Here are 9 crystals of space group Cmc2_1. For each one the table gives the band gap, density and volume per atom. These are calculated values, from PBEsol runs in VASP 6.6.1.

| crystal | band gap (eV) | density (g/cm³) | volume per atom (Å³) |
|---|---|---|---|
| BaSr2Sb2 | 0.27 | 4.752 | 38.9 |
| Cd2HgTe3 | 0.19 | 6.510 | 34.4 |
| Ba2InSbSe5 | 0.70 | 5.734 | 29.2 |
| ZnCd2S3 | 1.35 | 4.695 | 22.8 |
| ScZr2HfN | 0.00 | 7.573 | 18.4 |
| Zr2NiPtSi4 | 0.00 | 7.342 | 15.5 |
| NiAs | 0.00 | 7.997 | 13.9 |
| MgGeO2 | 1.78 | 4.524 | 11.8 |
| WMo2N3 | 0.00 | 11.730 | 9.9 |

Crystals with a higher density tend to have a smaller band gap. The rule is not strict. Ba2InSbSe5 is an exception. Its density is higher than that of BaSr2Sb2 (5.734 g/cm³ against 4.752 g/cm³). Yet its band gap is larger: 0.70 eV against 0.27 eV. BaSr2Sb2 has a density of 4.752 g/cm³, and ZnCd2S3 one of 4.695 g/cm³. That is nearly the same. Yet the band gap is 0.27 eV for BaSr2Sb2 and 1.35 eV for ZnCd2S3.